Calculated volume per atom and density of elemental crystals

For 7 elemental crystals, volume per atom and density were computed at the BLYP+D3(BJ) level using VASP and are summarized in the table.

```
crystal      volume per atom (Å³)  density (g/cm³)
C (C2/m)                     8.62              2.3
C (Cmme)                     8.62              2.3
O (diamond)                 10.98              2.4
Fe (Fmmm)                   11.13              8.3
Cu (Cmcm)                   11.75              9.0
Al (bcc)                    16.12              2.8
Ta (hcp)                    18.01             16.7
```

In most cases the volume per atom is larger where the density is higher. Fe deviates from this trend: its density (8.3 g/cm³) exceeds that of Al (2.8 g/cm³), yet its volume per atom (11.13 Å³) is smaller than that of Al (16.12 Å³). The density follows from the mean atomic mass in u divided by the volume per atom in Å³, multiplied by 1.6605 for g/cm³.